# Computed distance to the site's neighbours and change in volume per atom of point defects in crystals that contain chromium

I calculated distance to the site's neighbours and change in volume per atom for 6 point defects in crystals that contain chromium with r2SCAN, using VASP. The results are collected in the table below.

| crystal | crystal structure | defect | mean distance to neighbours (Å) | change in volume (%) |
|---|---|---|---|---|
| NaCrS2 | R-3m | 25% P | 2.4874 | 0.17 |
| CrReO4 | P-43m | 12.5% N | 1.8319 | -1.92 |
| Cr | bcc | 3.12% Ti | 2.5057 | 1.14 |
| ZrCr2 | cubic Laves | Y-doped, cell of 24 atoms | 3.0087 | 1.16 |
| Cr2CdS4 | spinel | Ga-doped, cell of 28 atoms | 2.3314 | -1.31 |
| CrF3 | R-3c | Mn-doped, cell of 32 atoms | 1.9250 | 0.92 |

In most cases I see a larger distance to the site's neighbours go along with a larger change in volume per atom. This does not hold for Mn-doped CrF3 and NaCrS2 with 25% P. Although Mn-doped CrF3 has the larger change in volume per atom (0.92 % against 0.17 %), its distance to the site's neighbours of 1.9250 Å is smaller than that of NaCrS2 with 25% P, 2.4874 Å. Of all the crystals, Y-doped ZrCr2 has the largest distance to the site's neighbours, at 3.0087 Å, and CrReO4 with 12.5% N has the smallest, at 1.8319 Å.